Here we look at 14 crystals of space group R3m. Their band gaps were calculated with LDA in SIESTA and are given in the table. All structures used here had first been relaxed with HSE06. The mean atomic mass in the table is not a result of the calculations. It follows directly from the formula.

| crystal | mean atomic mass (u) | band gap (eV) |
|---|---|---|
| MgSc2O4 | 25.5 | 2.8 |
| Sc2ZnO4 | 31.3 | 2.7 |
| Sc2CdO4 | 38.0 | 2.2 |
| MgAl4As4Se | 51.1 | 1.4 |
| CaAl4As4Se | 52.7 | 1.1 |
| Al4CoAs4Se | 54.6 | 0.0 |
| ZnAl4As4Se | 55.2 | 1.5 |
| MgZnSe2 | 61.9 | 1.6 |
| Zn2Cd2SeS3 | 66.3 | 1.1 |
| Al4HgAs4Se | 68.7 | 1.0 |
| ZnHgS2 | 82.5 | 0.4 |
| ZnInAsTe | 95.7 | 0.1 |
| NbAg3Te3Se | 109.8 | 1.0 |
| SnPb4TeSe4 | 139.1 | 0.3 |

Of the crystals in the table, MgSc2O4 has the largest band gap, at 2.8 eV, and Al4CoAs4Se has the smallest band gap, at 0.0 eV. As a rule of thumb for this table, the mean atomic mass is lower in crystals whose band gap is larger. Not every pair fits. NbAg3Te3Se has a band gap of 1.0 eV and Al4CoAs4Se one of 0.0 eV, so the band gap of NbAg3Te3Se is larger, but the mean atomic mass of NbAg3Te3Se is higher: 109.8 u, compared with 54.6 u for Al4CoAs4Se. Averaged over the 3 crystals that contain oxygen, the band gap is 2.6 eV. For the rest it is 0.9 eV.

It is well known that LDA usually underestimates band gaps compared with measurement.